Films with (001) faces compared by work function and maximum atomic spin moment

SIESTA calculations with vdW-DF-cx give the work function and maximum atomic spin moment of the 13 films with (001) faces listed here. Geometries come from an earlier relaxation with PBEsol.

```
crystal       crystal structure                    film  work function (eV)  max. spin moment of an atom (μB)
NiCu(001)                  C2/m                   4.2 Å                4.65                             0.376
VO2(001)               P4_2/mnm                   4.2 Å                4.62                             0.738
Ni5Pd(001)                 P2/m                  18.3 Å                5.05                             0.741
Ni2Pt(001)                 P2/m                  18.8 Å                5.37                             0.799
NiPd3(001)                 C2/c                   6.6 Å                5.23                             0.990
HfVO4(001)                 P2_1                  14.9 Å                2.62                             1.076
AlCo3(001)                    –  8 Å, Al at the surface                4.59                             1.478
Co3Cu(001)                    –  8 Å, Cu at the surface                4.90                             1.665
Co(001)                     fcc                  15.6 Å                4.47                             1.808
Nb4CrN5(001)             I4/mmm                  11.0 Å                3.26                             2.613
FeCo3(001)                    –  8 Å, Fe at the surface                4.92                             2.710
FeCo2(001)                 Cmcm                   4.1 Å                4.79                             2.714
MnCo3(001)                    –  8 Å, Mn at the surface                4.82                             2.880
```

Among these crystals, MnCo3(001) shows the largest maximum atomic spin moment and NiCu(001) the smallest, with 2.880 μB and 0.376 μB. Across the table, the maximum atomic spin moment gives little indication of the work function. Averaged over the 4 crystals that contain nickel, the maximum atomic spin moment is 0.727 μB. The remaining crystals average 1.965 μB.